Elemental crystals: density and maximum atomic spin moment

Listed here are 10 elemental crystals together with their density and maximum atomic spin moment. The values come from r2SCAN calculations run in the unnamed code.

| crystal | structure | density (g/cm³) | max. spin moment of an atom (μB) |
|---|---|---|---|
| Ir | bcc | 21.54 | 0.74 |
| Ni | P6_3/mmc | 9.24 | 0.82 |
| Ni | R-3m | 9.24 | 0.80 |
| Co | I-43m | 9.01 | 2.05 |
| Co | fcc | 9.01 | 1.97 |
| Co | bcc | 8.93 | 2.03 |
| Co | Fd-3m | 8.68 | 2.02 |
| Fe | I4/mmm | 8.15 | 2.40 |
| Fe | bcc | 7.91 | 2.78 |
| Fe | I-43m | 7.66 | 3.12 |

As a rule, the maximum atomic spin moment is smaller where the density is higher, though the trend is not strict. One exception is Co (I-43m). Its density of 9.01 g/cm³ is higher than the 8.68 g/cm³ of Co (Fd-3m), but its maximum atomic spin moment, 2.05 μB, is larger than that of Co (Fd-3m), 2.02 μB. The maximum atomic spin moment ranges from 0.74 μB for Ir to 3.12 μB for Fe (I-43m).